The following table gives calculated values of formation energies for 12 crystals of three elements. The calculations were carried out in VASP at the RPA@r2SCAN level. The crystal structures were taken from an earlier relaxation with HSE06+D3. The mean atomic mass in the table is not a result of the calculations but follows directly from the chemical formula.

```
crystal   structure  mean atomic mass (u)  formation energy (eV/atom)
La2Te2S        R-3m                 113.0                      −1.766
MgSc2Se4       R-3m                  61.4                      −1.534
Si2SeS3       P-3m1                  38.6                      −0.664
InBiS3          R3m                  84.0                      −0.626
InBiSe3         R3m                 112.1                      −0.515
In2TeSe       P-6m2                 109.1                      −0.494
Bi2Te2S        R-3m                 141.0                      −0.347
InBiTe3         R3m                 141.3                      −0.292
P2Te2S         R-3m                  69.8                       0.147
CuCN           P6mm                  29.9                       0.338
AuCN           P6mm                  74.3                       0.451
AgCN           P6mm                  44.6                       0.493
```

The formation energy spans a range from −1.766 eV/atom for La2Te2S up to 0.493 eV/atom for AgCN. No evident connection between the formation energy and the mean atomic mass can be read from the table. For the 3 crystals that contain carbon, the mean formation energy is 0.427 eV/atom, and for all other crystals in the table it is −0.677 eV/atom.